Vanadium vacancies: calculated outward shift of the neighbours and density of states near the Fermi level

Calculations were carried out with the unnamed plane-wave code at the PBEsol level for 12 vanadium vacancies. The outward shift of the neighbours and density of states near the Fermi level obtained are listed below.

| crystal | crystal structure | defect | mean outward shift of neighbours (Å) | DOS within 0.4 eV of the Fermi level (states/eV per atom) |
|---|---|---|---|---|
| VWS4 | – | V vacancy, sheet, cell of 35 atoms | 0.020 | 0.471 |
| ZrVP | Pnma | V vacancy, cell of 23 atoms | -0.001 | 0.528 |
| TaNbVN3 | P-6 | V vacancy, cell of 35 atoms | 0.073 | 0.250 |
| NbV2Te6 | C2/m | V vacancy, cell of 26 atoms | -0.091 | 0.658 |
| V15Ru | Pm-3m | V vacancy (site 4 of 4), cell of 31 atoms | -0.111 | 1.378 |
| VCoNiSi3 | R3m | V vacancy (4-fold site), cell of 35 atoms | 0.079 | 0.340 |
| VNiPt | Pmmm | V vacancy (next to 2 Ni, 8 Pt and 2 V), cell of 35 atoms | -0.033 | 0.901 |
| VO2 | P4_2/mnm | V vacancy, cell of 23 atoms | 0.117 | 0.325 |
| Ti2VPt | Heusler | V vacancy, cell of 31 atoms | -0.053 | 0.963 |
| V6O7F5 | Amm2 | V vacancy (next to 1 F and 5 O), cell of 35 atoms | 0.195 | 0.461 |
| HfVN2 | P-6m2 | V vacancy, cell of 31 atoms | 0.229 | 0.564 |
| NbVO4 | Imm2 | V vacancy, cell of 23 atoms | 0.216 | 0.309 |

Among the crystals listed, the outward shift of the neighbours is largest for the V vacancy in HfVN2, at 0.229 Å, and smallest for the V vacancy in V15Ru, at -0.111 Å. The outward shift of the neighbours and the density of states near the Fermi level are found to change in opposite directions in most cases. Not every pair fits. For the V vacancy in HfVN2 the outward shift of the neighbours is 0.229 Å and the density of states near the Fermi level is 0.564 states/eV per atom. For the V vacancy in TaNbVN3 they are 0.073 Å and 0.250 states/eV per atom. The density of states near the Fermi level of the V vacancy in HfVN2 is higher, although its outward shift of the neighbours is larger. Averaged over the 3 crystals that contain oxygen, the outward shift of the neighbours is 0.176 Å. For the remaining crystals, the average is 0.012 Å.